Minimum direct gaps of crystals that contain barium

The minimum direct gaps of 11 crystals that contain barium are tabulated below. I obtained them from calculations with PBE0@PBE, carried out in GPAW. Before these calculations, all structures had been relaxed with PBE. The column with the mean atomic mass comes from the formula alone.

| crystal | structure | mean atomic mass (u) | minimum direct gap (eV) |
|---|---|---|---|
| Ba2LaNbSe6 | C2/m | 98 | 2.081 |
| BaMgTe4 | P2_1/c | 112 | 2.365 |
| Ba3SrO4 | Pm-3m | 70 | 4.410 |
| Ba4HfO6 | R-3c | 75 | 5.372 |
| Ba2LaNbO6 | Fm-3m | 60 | 5.580 |
| BaHf2PbO6 | P4/mmm | 80 | 5.602 |
| Ba3GaPO7 | P6_3mc | 52 | 5.663 |
| Ba3SrNb2O9 | P6_3/mmc | 55 | 6.003 |
| BaSrZr2O6 | Pmm2 | 50 | 6.123 |
| BaSrHf2O6 | Pmm2 | 68 | 6.173 |
| BaF2 | Pnma | 58 | 9.810 |

BaF2 has the largest minimum direct gap in the table, at 9.810 eV, and Ba2LaNbSe6 the smallest minimum direct gap, at 2.081 eV. In general, a larger minimum direct gap goes with a lower mean atomic mass in this set, with some exceptions. An example against the trend: BaSrHf2O6 has a larger minimum direct gap than Ba3GaPO7, 6.173 eV compared with 5.663 eV, and still a higher mean atomic mass, 68 u compared with 52 u. BaHf2PbO6 and Ba3GaPO7 differ little in minimum direct gap (5.602 eV versus 5.663 eV) and clearly in mean atomic mass (80 u versus 52 u).